**Summary of density and lattice parameter a for crystals of space group Fd-3m that contain oxygen**

The following table summarises density and lattice parameter a for 8 crystals of space group Fd-3m that contain oxygen. The values were computed in VASP at the LAK level.

\begin{tabular}{lrr}
\hline
crystal & density (g/cm³) & a (Å) \\
\hline
Sn2Bi2O7 & 8.3 & 10.701 \\
Ti2Bi2O7 & 7.3 & 10.420 \\
KTaO3 & 5.9 & 10.640 \\
NaTaO3 & 5.8 & 10.459 \\
LiTaO3 & 5.6 & 10.396 \\
CsAlO2 & 4.7 & 8.160 \\
RbAlO2 & 3.7 & 8.036 \\
SiO2 & 2.0 & 7.391 \\
\hline
\end{tabular}

Crystals with a larger lattice parameter a tend to have a higher density as well, though not without exceptions. One departure from this is found for KTaO3 compared with Ti2Bi2O7. The lattice parameter a is larger for KTaO3 (10.640 Å against 10.420 Å), but the density is lower (5.9 g/cm³ against 7.3 g/cm³).